Calculated mean nearest-neighbour distance, work function and density of states near the Fermi level of films with (100) faces that contain germanium

Calculated values of mean nearest-neighbour distance, work function and density of states near the Fermi level are given below for 17 films with (100) faces that contain germanium. All calculations were performed with PBEsol in the unnamed code.

```json
[
  {"crystal": "NiPdSiGe(100)", "crystal structure": "Pmn2_1", "film": "3.4 Å", "mean nearest-neighbour distance (Å)": 2.24, "work function (eV)": 4.74, "DOS within 0.2 eV of the Fermi level (states/eV per atom)": 0.5},
  {"crystal": "Ni4PdSi2Ge(100)", "crystal structure": "–", "film": "9 Å, Pd at the surface", "mean nearest-neighbour distance (Å)": 2.30, "work function (eV)": 4.88, "DOS within 0.2 eV of the Fermi level (states/eV per atom)": 0.5},
  {"crystal": "V2CoRuGe2(100)", "crystal structure": "Pmn2_1", "film": "7.6 Å", "mean nearest-neighbour distance (Å)": 2.30, "work function (eV)": 4.67, "DOS within 0.2 eV of the Fermi level (states/eV per atom)": 0.9},
  {"crystal": "NiGe(100)", "crystal structure": "Pnma", "film": "10.6 Å", "mean nearest-neighbour distance (Å)": 2.34, "work function (eV)": 4.72, "DOS within 0.2 eV of the Fermi level (states/eV per atom)": 0.4},
  {"crystal": "Co3NiGe4(100)", "crystal structure": "–", "film": "11 Å, Ni at the surface", "mean nearest-neighbour distance (Å)": 2.35, "work function (eV)": 4.75, "DOS within 0.2 eV of the Fermi level (states/eV per atom)": 0.6},
  {"crystal": "NiPdGe2(100)", "crystal structure": "Pmn2_1", "film": "5.2 Å", "mean nearest-neighbour distance (Å)": 2.35, "work function (eV)": 4.47, "DOS within 0.2 eV of the Fermi level (states/eV per atom)": 0.4},
  {"crystal": "BaCo2Ge2(100)", "crystal structure": "I4/mmm", "film": "5.9 Å", "mean nearest-neighbour distance (Å)": 2.44, "work function (eV)": 3.35, "DOS within 0.2 eV of the Fermi level (states/eV per atom)": 0.8},
  {"crystal": "LaNi2Ge2(100)", "crystal structure": "I4/mmm", "film": "8.3 Å", "mean nearest-neighbour distance (Å)": 2.45, "work function (eV)": 3.96, "DOS within 0.2 eV of the Fermi level (states/eV per atom)": 0.7},
  {"crystal": "PdPtGe2(100)", "crystal structure": "Pmn2_1", "film": "7.3 Å", "mean nearest-neighbour distance (Å)": 2.46, "work function (eV)": 4.69, "DOS within 0.2 eV of the Fermi level (states/eV per atom)": 0.4},
  {"crystal": "NbNiGe2(100)", "crystal structure": "P4/nmm", "film": "11.0 Å", "mean nearest-neighbour distance (Å)": 2.47, "work function (eV)": 4.56, "DOS within 0.2 eV of the Fermi level (states/eV per atom)": 0.8},
  {"crystal": "TiNiGe2(100)", "crystal structure": "Pmn2_1", "film": "5.8 Å", "mean nearest-neighbour distance (Å)": 2.48, "work function (eV)": 4.52, "DOS within 0.2 eV of the Fermi level (states/eV per atom)": 0.8},
  {"crystal": "TiVGe2(100)", "crystal structure": "Imm2", "film": "4.8 Å", "mean nearest-neighbour distance (Å)": 2.49, "work function (eV)": 3.94, "DOS within 0.2 eV of the Fermi level (states/eV per atom)": 0.9},
  {"crystal": "ThMn2Ge2(100)", "crystal structure": "I4/mmm", "film": "4.0 Å", "mean nearest-neighbour distance (Å)": 2.50, "work function (eV)": 4.24, "DOS within 0.2 eV of the Fermi level (states/eV per atom)": 1.0},
  {"crystal": "CaNiGe(100)", "crystal structure": "P4/nmm", "film": "12.4 Å", "mean nearest-neighbour distance (Å)": 2.52, "work function (eV)": 3.35, "DOS within 0.2 eV of the Fermi level (states/eV per atom)": 0.7},
  {"crystal": "TaGe4Sn3(100)", "crystal structure": "–", "film": "11 Å, Ta at the surface", "mean nearest-neighbour distance (Å)": 2.60, "work function (eV)": 4.19, "DOS within 0.2 eV of the Fermi level (states/eV per atom)": 0.5},
  {"crystal": "SiGe4Sn3(100)", "crystal structure": "–", "film": "11 Å, Si at the surface", "mean nearest-neighbour distance (Å)": 2.65, "work function (eV)": 4.25, "DOS within 0.2 eV of the Fermi level (states/eV per atom)": 0.4},
  {"crystal": "BaMg2Ge2(100)", "crystal structure": "–", "film": "9 Å, Mg at the surface", "mean nearest-neighbour distance (Å)": 2.79, "work function (eV)": 3.20, "DOS within 0.2 eV of the Fermi level (states/eV per atom)": 0.3}
]
```

Of the listed crystals, Ni4PdSi2Ge(100) has the largest work function, at 4.88 eV, and BaMg2Ge2(100) the smallest, at 3.20 eV. Where the mean nearest-neighbour distance is larger, the work function is usually smaller. Not all crystals follow this pattern. For SiGe4Sn3(100), the mean nearest-neighbour distance is 2.65 Å and thus larger than the 2.44 Å of BaCo2Ge2(100), while the work function of SiGe4Sn3(100) (4.25 eV) is larger than that of BaCo2Ge2(100) (3.35 eV). Against the tendency as well, a work function of 4.69 eV is computed for PdPtGe2(100), which is larger than the 4.47 eV of NiPdGe2(100), although the mean nearest-neighbour distance of PdPtGe2(100) (2.46 Å) is larger than that of NiPdGe2(100) (2.35 Å).